Table of minimum direct gap and ionisation energy, calculated with HSE06 in VASP, covering 10 films with (110) faces that contain antimony. Before these runs the structures were relaxed with a different method, r2SCAN.

```
crystal          crystal structure                     film  minimum direct gap (eV)  ionisation energy (eV)
BeSnSb2(110)                 I-42d                   14.9 Å                    0.781                   4.846
Al7Sb2As5(110)                   –  14 Å, Sb at the surface                    1.651                   5.198
In2SbAs(110)                 I-42d                   11.2 Å                    1.183                   5.044
AlSb(110)              zinc blende                    6.5 Å                    1.044                   5.364
YPtSb(110)            half-Heusler                    4.6 Å                    0.526                   3.589
Hf2InPt2Sb(110)              I-42d                    4.5 Å                    0.335                   4.135
InSb(110)              zinc blende                   11.7 Å                    1.196                   4.904
ScNiSb(110)           half-Heusler                   12.8 Å                    0.551                   3.950
GaSb(110)              zinc blende                   13.0 Å                    1.385                   4.864
ZnSnSb2(110)                 I-42d                    6.7 Å                    0.746                   4.921
```

Where the minimum direct gap is larger, the ionisation energy tends to be higher as well. Compare GaSb(110) with AlSb(110): GaSb(110) has the larger minimum direct gap (1.385 eV against 1.044 eV) but the lower ionisation energy (4.864 eV against 5.364 eV). Range of minimum direct gap: from 0.335 eV for Hf2InPt2Sb(110) up to 1.651 eV for Al7Sb2As5(110).